## Distance to the site's neighbours and change in volume per atom of point defects in crystals that contain carbon

Here 17 point defects in crystals that contain carbon appear with their distance to the site's neighbours and change in volume per atom, each computed with GFN1-xTB using tblite.

```
crystal     crystal structure                                                             defect  mean distance to neighbours (Å)  change in volume (%)
Si4Ge3C                 P-43m                                         Pb-doped, cell of 32 atoms                            2.667                 1.917
Ge7C                    P-43m                                         As-doped, cell of 32 atoms                            2.612                 3.255
Si3Ge5Sn3C               P3m1                                          P-doped, cell of 36 atoms                            2.440                -0.783
Si5GeSnC5                P3m1                                         Sb-doped, cell of 36 atoms                            2.358                 2.246
Ti8C5                    R-3m                                          S-doped, cell of 26 atoms                            2.317                 3.248
Ti2CN                    Imm2                                                              25% O                            2.212                 0.566
Ti2C                    Fd-3m                                                            12.5% B                            2.177                 0.825
Si3SnC4                  P3m1                                         In-doped, cell of 32 atoms                            2.172                 0.623
Ti4CN3                 P4/mmm                                          O-doped, cell of 32 atoms                            2.167                 0.475
Ti4C3N                   R-3m                                          B-doped, cell of 32 atoms                            2.165                 1.050
VC                  rock salt                                         Mo-doped, cell of 32 atoms                            2.119                 0.209
TiVCN                     R3m                                                            14.3% O                            2.086                 0.339
Si5SnC6                    Cm                                                            8.33% B                            2.037                 1.720
SiC                     I-4m2   N-doped, +1% biaxial strain in the (001) plane, cell of 32 atoms                            1.929                -0.319
Si4SnC5                   R3m                                                            6.25% P                            1.892                -0.760
SiC7                    P-42m  As-doped, −1% biaxial strain in the (001) plane, cell of 32 atoms                            1.813                 1.449
C                    P6_3/mmc                                                           6.25% Co                            1.703                 4.118
```

Across these crystals, the distance to the site's neighbours does not follow the change in volume per atom in any clear way. C with 6.25% Co has the largest change in volume per atom in the table, 4.118 %, and P-doped Si3Ge5Sn3C the smallest, -0.783 %.